We look at 6 crystals that contain indium in this table. The band gaps were calculated with PBE0@PBE, using GPAW 26.7.0. Before these calculations, the structures had been relaxed with PBE+D3(BJ). The mean atomic mass is listed for comparison. It is worked out from the formula alone. These results say nothing about whether each crystal can be made. Some of them exist only on paper.

| crystal | structure | band gap (eV) | mean atomic mass (u) |
|---|---|---|---|
| InSe | P6_3/mmc | 1.651 | 97 |
| Al2Ga5InTe8 | P3m1 | 1.280 | 96 |
| In4Se3S | P-6m2 | 1.651 | 91 |
| In4SeS3 | P3m1 | 2.044 | 79 |
| Al2Ga5InSe8 | P3m1 | 2.243 | 72 |
| Al2Ga5InS8 | P3m1 | 2.602 | 48 |

The band gap spans a range from 1.280 eV for Al2Ga5InTe8 to 2.602 eV for Al2Ga5InS8. In most cases a higher mean atomic mass goes with a smaller band gap. InSe and Al2Ga5InTe8 break the pattern. InSe has the higher mean atomic mass, at 97 u against 96 u. Its band gap, 1.651 eV, is larger than the 1.280 eV of Al2Ga5InTe8. Look at Al2Ga5InS8 2.602 eV, Al2Ga5InSe8 2.243 eV, Al2Ga5InTe8 1.280 eV. One element goes down the group, and the band gap drops step by step.